# Summary of mean nearest-neighbour distance and surface energy for films with (001) faces that contain nitrogen

For 14 films with (001) faces that contain nitrogen we calculated the mean nearest-neighbour distance and surface energy with PET-OMat-S in UPET. The values are set out in the following table.

| crystal | crystal structure | film | mean nearest-neighbour distance (Å) | surface energy (J/m²) |
|---|---|---|---|---|
| Nb5CN4(001) | I4/m | 8.8 Å | 2.157 | 1.0 |
| ThN(001) | rock salt | 10.2 Å | 2.451 | 0.9 |
| Ti2CrN3(001) | Immm | 4.4 Å | 2.048 | 2.6 |
| YN(001) | rock salt | 14.6 Å | 2.379 | 1.0 |
| Ti4NbN5(001) | Immm | 22.8 Å | 2.091 | 2.5 |
| HfNb2CN2(001) | Immm | 18.8 Å | 2.189 | 1.8 |
| Ti2N(001) | rutile | 6.0 Å | 1.985 | 2.5 |
| Zr2AlN3(001) | I4/mmm | 13.3 Å | 2.077 | 1.2 |
| LaNiBN(001) | P4/nmm | 22.4 Å | 1.902 | 0.7 |
| ZrTi4N5(001) | I4/m | 8.6 Å | 2.066 | 1.1 |
| Ti3CN2(001) | Immm | 4.5 Å | 2.088 | 2.7 |
| ZrN(001) | rock salt | 9.2 Å | 2.219 | 1.2 |
| TaNb2CN2(001) | Immm | 18.7 Å | 2.164 | 1.4 |
| Ta4N5(001) | I4/m | 6.4 Å | 2.072 | 1.1 |

For surface energy, the extremes are Ti3CN2(001) at 2.7 J/m² and LaNiBN(001) at 0.7 J/m², the former being the highest and the latter the lowest in the table. No clear trend links mean nearest-neighbour distance with surface energy across these crystals. For the 5 entries that contain titanium, the mean surface energy is 2.3 J/m². The remaining entries have a mean of 1.1 J/m².